The table lists the band gap and formation energy of 10 crystals of space group Pc, calculated with LDA in SIESTA. Unlike the other columns, the mean atomic mass comes directly from the formula.

```
crystal	band gap (eV)	formation energy (eV/atom)	mean atomic mass (u)
HfWO4	0.000	-3.0363	71.05
GaInAsN	0.000	-0.1495	68.37
ScTaO4	2.963	-3.6974	48.32
Mg2SiGeN4	3.611	-1.3304	25.67
ZrHfO4	3.857	-3.9913	55.62
HfTiSe4	0.241	-1.1125	90.37
SiSeS	2.131	-0.6196	46.37
GeSeS	1.393	-0.3166	61.22
TaNbP2	0.000	-1.0858	83.95
Mg2GeSnN4	1.918	-0.8739	37.00
```

The mean atomic mass tends to fall as the band gap rises. The tendency does not hold for ZrHfO4 and Mg2GeSnN4. Although ZrHfO4 has the larger band gap of the two (3.857 eV, 1.918 eV), its mean atomic mass of 55.62 u is higher than the 37.00 u of Mg2GeSnN4.

Calculated band gaps from LDA are, as a rule, smaller than measured gaps.